**Calculated band gap, net spin moment per atom and mean nearest-neighbour distance for crystals that contain fluorine**

This table holds band gap, net spin moment per atom and mean nearest-neighbour distance of 10 crystals that contain fluorine. Each value is a PBE result from Quantum ESPRESSO. Compared with measurement, PBE usually gives smaller band gaps.

| crystal | structure | band gap (eV) | net moment per atom (μB) | mean nearest-neighbour distance (Å) |
|---|---|---|---|---|
| CsLiCoF4 | P4/mmm | 0.000 | 0.43 | 2.195 |
| Rb2TiAgF6 | Fm-3m | 0.000 | 0.10 | 2.270 |
| CsIn2MoF6 | Fm-3m | 0.000 | 0.30 | 2.402 |
| Rb2CrHgF6 | Fm-3m | 0.000 | 0.21 | 2.265 |
| Cs2TiAgF6 | Fm-3m | 0.000 | 0.10 | 2.297 |
| Cs2NaFeF6 | Fm-3m | 1.804 | 0.50 | 2.265 |
| CaLiVF6 | P-31c | 0.264 | 0.22 | 2.006 |
| FeNiF4 | Cmmm | 0.000 | 0.39 | 2.011 |
| Cr2HF | P-4m2 | 0.000 | 1.39 | 1.843 |
| V2HF | P-4m2 | 0.000 | 0.55 | 1.824 |

Sorting by net spin moment per atom brings out an inverse trend. A larger net spin moment per atom generally means a smaller mean nearest-neighbour distance. Cs2NaFeF6 and CaLiVF6 go against this. Cs2NaFeF6 has the larger net spin moment per atom (0.50 μB against 0.22 μB), yet its mean nearest-neighbour distance is larger: 2.265 Å against 2.006 Å. 2.402 Å for CsIn2MoF6 is the largest mean nearest-neighbour distance listed. The smallest is 1.824 Å, for V2HF.